Here we compare density, formation energy and volume per atom for 12 crystals that contain indium. The values come from calculations with LDA, run in CP2K.

| crystal | density (g/cm³) | formation energy (eV/atom) | volume per atom (Å³) |
|---|---|---|---|
| InFeH2O4 (Amm2) | 5.160 | -1.516 | 9.5 |
| ScAlInN3 (Imm2) | 6.006 | -1.219 | 10.5 |
| In5As2P2N (R3m) | 5.557 | -0.079 | 23.9 |
| ScAl6Ga3In2P12 (P1) | 3.340 | -0.508 | 21.1 |
| Ti4AlInN2 (P-6m2) | 5.728 | -1.434 | 13.1 |
| In4Sb3As (P-4m2) | 5.806 | -0.124 | 32.2 |
| Al2In2As3N (Amm2) | 5.135 | -0.319 | 21.1 |
| In6Se7 (P2_1/m) | 6.425 | -0.492 | 24.7 |
| AlInCu2O4 (R-3m) | 6.004 | -1.705 | 11.5 |
| InCuAgSn (Pm) | 8.928 | 0.044 | 18.8 |
| Ga2InBiSb2 (P3m1) | 6.375 | -0.073 | 30.7 |
| In6As5N (P31m) | 5.954 | -0.156 | 25.0 |

In most cases, the volume per atom is larger when the formation energy is higher. This is a tendency, not a law. Take InCuAgSn and In6Se7. InCuAgSn has the higher formation energy, 0.044 eV/atom against -0.492 eV/atom. But its volume per atom is smaller, 18.8 Å³ against 24.7 Å³. Another case goes against the trend. Compare In5As2P2N with In6As5N. For formation energy, In5As2P2N leads with -0.079 eV/atom, while In6As5N has -0.156 eV/atom. For volume per atom, the order does not follow: In5As2P2N has 23.9 Å³, In6As5N has 25.0 Å³, so the value for In5As2P2N is smaller. The 5 crystals that contain aluminium have a mean volume per atom of 15.5 Å³. The others average 23.5 Å³. Volume per atom spans from 9.5 Å³ for InFeH2O4 to 32.2 Å³ for In4Sb3As. So In4Sb3As has the largest volume per atom and InFeH2O4 the smallest volume per atom.